The table collects PBE results from Quantum ESPRESSO for the defect formation energy, maximum gap near the Fermi level, maximum shift of a host atom and outward shift of the neighbours of 8 point defects in crystals that contain titanium.

```
crystal     crystal structure                                                      defect  defect formation energy (eV)  max. gap near the Fermi level (eV)  max. shift of a host atom (Å)  mean outward shift of neighbours (Å)
ZrHf2TiO8               P-42m                         Ti-on-Hf antisite, cell of 24 atoms                          2.06                               2.710                            0.2                                 −0.01
ZrTi2Pb3O9               Pmm2           Zr-on-Pb antisite (site 2 of 2), cell of 30 atoms                         −2.13                               2.986                            0.7                                 −0.14
ZrTiPt2Sn2                R3m                         Pt-on-Zr antisite, cell of 24 atoms                          3.84                               0.400                            0.0                                  0.02
TiSiC2                 P6_3mc  Si-on-C antisite (next to 3 Si and 1 Ti), cell of 32 atoms                          1.94                               0.311                            0.7                                  0.28
HfTiS4                      –                  Hf-on-Ti antisite, sheet, cell of 36 atoms                         −0.86                               0.536                            0.1                                  0.09
TiSiO4                  P-6m2                                Si vacancy, cell of 35 atoms                         16.14                               3.086                            0.1                                 −0.05
BaTiO3                   Amm2                                Ti vacancy, cell of 29 atoms                         13.87                               2.520                            0.4                                  0.22
Zr2HfTiO8                Cmm2           Ti-on-Zr antisite (site 1 of 2), cell of 24 atoms                          1.34                               2.514                            0.2                                 −0.08
```

The maximum gap near the Fermi level ranges from 0.311 eV for the Si-on-C antisite in TiSiC2 to 3.086 eV for the Si vacancy in TiSiO4. In most cases, the crystal with the larger outward shift of the neighbours has the smaller maximum gap near the Fermi level. The Ti-on-Hf antisite in ZrHf2TiO8 departs from this trend: its outward shift of the neighbours is larger than that of the Ti-on-Zr antisite in Zr2HfTiO8 (−0.01 Å against −0.08 Å), yet its maximum gap near the Fermi level is larger (2.710 eV against 2.514 eV). We consider neutral defects only, and the energies assume atoms exchanged with the pure elements.